Effective electron mass and mean nearest-neighbour distance of crystals of space group R3

Listed here are the effective electron mass and mean nearest-neighbour distance of 12 crystals of space group R3. All values were obtained from r2SCAN calculations run in VASP 6.6.1.

```
crystal     electron mass (mₑ)  mean nearest-neighbour distance (Å)
AlIn3S6                  0.132                                 2.47
LuAlGa2O6                0.338                                 1.95
Al2SnPbO6                0.578                                 1.97
AlGa3O6                  0.296                                 1.90
Mg2TiSiO6                2.432                                 1.85
AlIn5N6                  0.080                                 2.04
Li2ZrSO6                 0.905                                 1.77
Hf3Si3N8                 0.914                                 1.80
Mg3Al2S6                 0.327                                 2.29
Zn5CdSe4S2               0.147                                 2.40
Al2Ga3InN6               0.212                                 1.93
MgZrCdGeO6               0.381                                 1.97
```

In terms of effective electron mass, Mg2TiSiO6 comes out on top with 2.432 mₑ, and AlIn5N6 at the bottom with 0.080 mₑ. Where a crystal has a larger mean nearest-neighbour distance than another, its effective electron mass is in most cases smaller. An exception is found for Al2SnPbO6 and AlGa3O6: Al2SnPbO6 has the larger mean nearest-neighbour distance of the two (1.97 Å against 1.90 Å), yet its effective electron mass is larger (0.578 mₑ against 0.296 mₑ). A further exception is found for MgZrCdGeO6 and Al2Ga3InN6: MgZrCdGeO6 has the larger mean nearest-neighbour distance of the two (1.97 Å against 1.93 Å), yet its effective electron mass is larger (0.381 mₑ against 0.212 mₑ). The 7 crystals that contain aluminium have a mean effective electron mass of 0.280 mₑ. For the remaining crystals it is 0.956 mₑ.